For 11 crystals of space group Immm that contain sulfur, the formation energy, mean nearest-neighbour distance and density were calculated with MACE-MPA-0 using MACE 0.3.16, and the results are given in the table. The mean atomic mass is not a result of the calculations but follows directly from the chemical formula.

| crystal | formation energy (eV/atom) | mean atomic mass (u) | mean nearest-neighbour distance (Å) | density (g/cm³) |
|---|---|---|---|---|
| Ti3VS8 | -1.044 | 37.59 | 2.3530 | 3.3 |
| TiV3S8 | -0.829 | 38.10 | 2.3156 | 3.6 |
| Sr2CuS3 | -1.421 | 55.83 | 2.5510 | 3.8 |
| ZrHfGe2S8 | -0.695 | 55.95 | 2.4357 | 4.4 |
| Sr2CuSO2 | -1.762 | 50.47 | 2.2031 | 4.6 |
| Ge3SeS2 | -0.203 | 60.16 | 2.7320 | 4.7 |
| ZrHf3S8 | -1.434 | 73.60 | 2.5063 | 5.4 |
| SnPb4S5 | -0.513 | 110.78 | 2.9746 | 6.9 |
| SnPb2Se2S | -0.513 | 120.52 | 3.0180 | 7.0 |
| Pb5SeS4 | -0.548 | 124.32 | 3.0075 | 7.4 |
| Ag8S | 0.150 | 99.45 | 2.5930 | 8.2 |

Crystals with a larger mean nearest-neighbour distance tend to have a higher formation energy as well. Counter to the trend, ZrHf3S8 shows a formation energy of -1.434 eV/atom, which is lower than the -0.829 eV/atom found for TiV3S8, even though ZrHf3S8 has the larger mean nearest-neighbour distance (2.5063 Å against 2.3156 Å). A further exception is given by Pb5SeS4 and Ag8S: Pb5SeS4 has the larger mean nearest-neighbour distance (3.0075 Å against 2.5930 Å), yet its formation energy of -0.548 eV/atom is lower than that of Ag8S (0.150 eV/atom). Values of the formation energy range from -1.762 eV/atom for Sr2CuSO2 to 0.150 eV/atom for Ag8S.